For this sheet I ran PBEsol calculations in CP2K 2026.2 on 8 crystals that contain titanium. The table gives the resulting minimum direct gap and effective electron mass. The column of mean atomic mass needs no calculation, since the formula determines it.

| crystal | structure | minimum direct gap (eV) | electron mass (mₑ) | mean atomic mass (u) |
|---|---|---|---|---|
| KLaTiO4 | I4mm | 2.053 | 0.68 | 41.4 |
| MgTiO3 | cubic perovskite | 2.165 | 0.31 | 24.0 |
| HfTi3O8 | C222 | 2.248 | 0.64 | 37.5 |
| TiWO5 | Pmc2_1 | 2.287 | 0.93 | 44.5 |
| Ba2SrTi3O9 | Amm2 | 2.370 | 0.64 | 43.3 |
| ZrHf2TiO8 | C222 | 2.982 | 0.84 | 52.0 |
| TiO2 | P4_12_12 | 3.249 | 0.90 | 26.6 |
| K4TiCO6 | C2 | 3.750 | 0.62 | 26.0 |

No clear tendency links the minimum direct gap to the effective electron mass among these crystals. I find the largest minimum direct gap for K4TiCO6 (3.750 eV) and the smallest for KLaTiO4 (2.053 eV).